The table below lists the band gaps of 20 crystals that contain indium, calculated with optB86b-vdW in VASP. Before these calculations, all structures had been relaxed with PBEsol. Unlike the other columns, the mean atomic mass is not computed but simply read off from the formula.

| crystal | band gap (eV) | mean atomic mass (u) |
|---|---|---|
| GaInSb2 (R3m) | 0.00 | 107 |
| In3PN2 (P3m1) | 0.00 | 67 |
| Ga5InN6 (P3m1) | 0.84 | 46 |
| In3BN4 (Pm) | 0.15 | 51 |
| InPd (CsCl type) | 0.00 | 111 |
| InS (Pnnm) | 0.86 | 73 |
| In4Se3S (Pm) | 0.40 | 91 |
| Ga3InN4 (Cm) | 1.04 | 48 |
| InP (zinc blende) | 0.61 | 73 |
| Al2GaInO6 (Cm) | 2.80 | 33 |
| AlGa4InN6 (Cm) | 1.45 | 42 |
| V2InTlO6 (R3) | 2.07 | 52 |
| Ba3In2O6 (I4/mmm) | 0.95 | 67 |
| In6SbAs2P3 (P31m) | 0.00 | 88 |
| AlInTe2 (I4/mcm) | 0.00 | 99 |
| Al2InAs3 (P3m1) | 0.82 | 66 |
| Al3Ga2InN6 (Cm) | 2.13 | 35 |
| In2WMoAs2 (C2/m) | 0.00 | 110 |
| ScInO3 (R32) | 2.98 | 42 |
| InAlN2 (R3m) | 0.89 | 42 |

For the 4 crystals that contain oxygen, the mean band gap is 2.20 eV, while the other crystals average 0.57 eV. Crystals with a larger band gap mostly have a lower mean atomic mass. It does not hold for InS and In3BN4. Here the crystal with the larger band gap, InS (0.86 eV against 0.15 eV), is also the one whose mean atomic mass is higher (73 u against 51 u).